**A table of minimum direct gap, Debye temperature and elastic constant C33 for crystals of two elements**

This table collects calculated values for 7 crystals of two elements. The properties shown are minimum direct gap, Debye temperature and elastic constant C33, and every value comes from r2SCAN+rVV10 calculations in VASP 6.6.1.

```
crystal	structure	minimum direct gap (eV)	elastic Debye temperature (K)	C33 (GPa)
Tl2Te5	I4/m	0.272	143.43	49.50
CdTe	wurtzite	1.210	155.68	71.83
InAs	wurtzite	0.168	244.98	117.25
InP	wurtzite	1.135	300.94	139.18
Si7Sn	I-42m	0.771	527.97	149.95
MoSi2	P6_222	0.693	712.18	453.53
CrSi2	P6_422	0.791	852.49	464.17
```

The Debye temperature spans a range from 143.43 K for Tl2Te5 up to 852.49 K for CrSi2. These are the lowest and highest values in the table. The Debye temperature and the elastic constant C33 put these crystals in the same order. Every crystal keeps its place, whichever of the two we sort by.